# Calculated formation energy and band gap of crystals of space group C2 that contain tin

The formation energy and band gap of 14 crystals of space group C2 that contain tin were calculated with r2SCAN, using GPAW 26.7.0, and are collected in the table. Bear in mind that some of these crystals exist only on paper, and calculations like these cannot tell whether all of them can be made.

| crystal | formation energy (eV/atom) | band gap (eV) |
|---|---|---|
| WSnO5 | −2.032 | 2.7 |
| Mg2SiSnN4 | −0.865 | 2.7 |
| ZrGeSn2Se4S4 | −0.628 | 1.7 |
| ZnCu2SnSeS3 | −0.562 | 0.4 |
| Sn2SeS3 | −0.430 | 2.1 |
| Sn4TeSeS6 | −0.396 | 1.9 |
| Ge2SnS6 | −0.360 | 2.0 |
| Zn4SiSn3P8 | −0.303 | 1.5 |
| Zn2Cu2SiSn3P8 | −0.174 | 0.0 |
| ZnCu3SiSn3P8 | −0.120 | 0.0 |
| Cd2Sn2BiSb3 | −0.056 | 0.0 |
| AuPdSn4Bi4 | −0.012 | 0.0 |
| Cd2Sn2Bi3Sb | 0.010 | 0.0 |
| Si3Ge5Sn2 | 0.043 | 0.7 |

The 3 crystals that contain bismuth have a mean band gap of 0.0 eV. The others average 1.4 eV. There is a general tendency for the band gap to decrease as the formation energy increases.

The tendency does not hold for Si3Ge5Sn2 and Zn2Cu2SiSn3P8. Although Si3Ge5Sn2 has the higher formation energy of the two (0.043 eV/atom, −0.174 eV/atom), its band gap of 0.7 eV is larger than the 0.0 eV of Zn2Cu2SiSn3P8. Ge2SnS6 and ZnCu2SnSeS3 are a further exception. Ge2SnS6 has the higher formation energy (−0.360 eV/atom against −0.562 eV/atom), yet its band gap of 2.0 eV is larger than that of ZnCu2SnSeS3, which is 0.4 eV.